A table of distance to the site's neighbours and change in volume per atom for point defects in crystals that contain platinum

We calculated the distance to the site's neighbours and change in volume per atom for 17 point defects in crystals that contain platinum and collected the results in the table below. The method was MACE-MPA-0, and the program was MACE 0.3.16.

| crystal | crystal structure | defect | mean distance to neighbours (Å) | change in volume (%) |
|---|---|---|---|---|
| TiPt | Pmma | Co-doped, cell of 32 atoms | 2.746 | −0.900 |
| ZnPtSn2 | P-3m1 | Fe-doped, cell of 36 atoms | 2.638 | −0.864 |
| AuPt | R-3m | Ni-doped, cell of 32 atoms | 2.833 | −0.660 |
| BaPt5 | P6/mmm | 10% Zn | 2.681 | −0.634 |
| PdPtSi | half-Heusler | Cu-doped, cell of 24 atoms | 2.466 | −0.523 |
| ZnAu5Pt6 | P-6m2 | 20% Ag | 2.862 | −0.338 |
| HgPt5P | P4/mmm | Ir-doped, cell of 28 atoms | 2.878 | −0.273 |
| Mg2PtSi | P6_3/mmc | Cu-doped, cell of 32 atoms | 2.426 | −0.247 |
| Al3Pt2 | P-3m1 | Ge-doped, cell of 30 atoms | 2.840 | 0.173 |
| FePt3 | Cu3Au type | 12.5% Ru | 2.777 | 0.236 |
| PtIr3 | Cmmm | Au-doped, cell of 32 atoms | 2.764 | 0.310 |
| Pt3Ru5 | P-6m2 | 8.33% Au | 2.803 | 0.367 |
| Fe9CoPt2 | P2/m | 11.1% Mn | 2.752 | 0.484 |
| Pt3Te4Se2 | Cm | 12.5% Bi | 2.786 | 0.733 |
| CoPtO2 | R-3m | 25% Cu | 2.014 | 0.850 |
| CoCuPt | P3m1 | 25% Ru | 2.664 | 1.660 |
| Fe6PdPt | P4/mmm | 16.7% Ru | 2.671 | 1.781 |

In this set of crystals, the distance to the site's neighbours told us little about the change in volume per atom. We saw no clear pattern between them. It was also useful to average by group. For the 3 crystals that contain cobalt, the mean change in volume per atom came to 0.998 %, compared with −0.060 % for the remaining crystals. Two crystals with nearly equal distance to the site's neighbours were Co-doped TiPt and Au-doped PtIr3 (2.746 Å and 2.764 Å). Even so, the change in volume per atom of Co-doped TiPt was −0.900 % and that of Au-doped PtIr3 was 0.310 %.